**Table of Debye temperature, estimated Vickers hardness and formation energy for crystals of space group Amm2**

This table contains calculated values of Debye temperature, estimated Vickers hardness and formation energy for 10 crystals of space group Amm2. The calculations used PBEsol and were carried out in VASP. Whether each of these crystals can actually be made is not determined by such calculations. Some are known only on paper.

| crystal | elastic Debye temperature (K) | estimated Vickers hardness (GPa) | formation energy (eV/atom) |
|---|---|---|---|
| Al4P3N | 564 | 7.5 | -0.5944 |
| Al2Ga2AsP3 | 435 | 7.1 | -0.4503 |
| Ga4AsP3 | 404 | 7.6 | -0.3753 |
| Al3GaSbAs3 | 331 | 5.4 | -0.2889 |
| Al2B2AsP3 | 621 | 10.7 | -0.1769 |
| AlIn3Sb2P2 | 251 | 4.0 | -0.1240 |
| B4SbP3 | 783 | 19.6 | -0.1110 |
| GaIn3Sb2P2 | 244 | 4.0 | -0.0929 |
| AlGaIn2Sb4 | 218 | 3.5 | -0.0753 |
| GaIn3Sb4 | 202 | 3.2 | -0.0708 |

- In general, where the Debye temperature is higher, the estimated Vickers hardness is higher too.
- The tendency does not hold for Al4P3N compared with Ga4AsP3. Although the Debye temperature of Al4P3N is higher (564 K against 404 K), its estimated Vickers hardness, 7.5 GPa, is lower than the 7.6 GPa of Ga4AsP3.
- The 4 crystals that contain indium have a mean Debye temperature of 229 K. The others have a mean of 523 K.